The work function and maximum atomic spin moment shown here for 9 films that contain iron come from RPBE calculations run in SIESTA. These calculations start from structures that were relaxed with PBEsol beforehand.

| crystal | crystal structure | film | work function (eV) | max. spin moment of an atom (μB) |
|---|---|---|---|---|
| Mn2FeSn(100) | Ama2 | 4.2 Å | 4.079 | 3.6 |
| FeNi(110) | P4/mmm | 5.3 Å | 4.116 | 3.1 |
| MnFePdSi(110) | F-43m | 8.2 Å | 4.272 | 3.9 |
| FeIrRu(0001) | – | 13 Å, Fe at the surface | 4.279 | 2.8 |
| AlFe(110) | – | 8 Å, Al at the surface | 4.295 | 2.1 |
| FeRh(110) | CsCl type | 12.6 Å | 4.431 | 3.3 |
| Mn2Fe3(001) | Fmmm | 9.9 Å | 4.468 | 2.4 |
| FeCo(110) | – | 8 Å, Fe at the surface | 4.502 | 2.9 |
| FeNiB2(110) | Amm2 | 6.2 Å | 5.066 | 1.3 |

There is a general tendency here: the maximum atomic spin moment is mostly smaller where the work function is larger. Not every pair fits. The work function of FeCo(110) is larger than that of AlFe(110) (4.502 eV against 4.295 eV), and still the maximum atomic spin moment of FeCo(110) is larger (2.9 μB against 2.1 μB).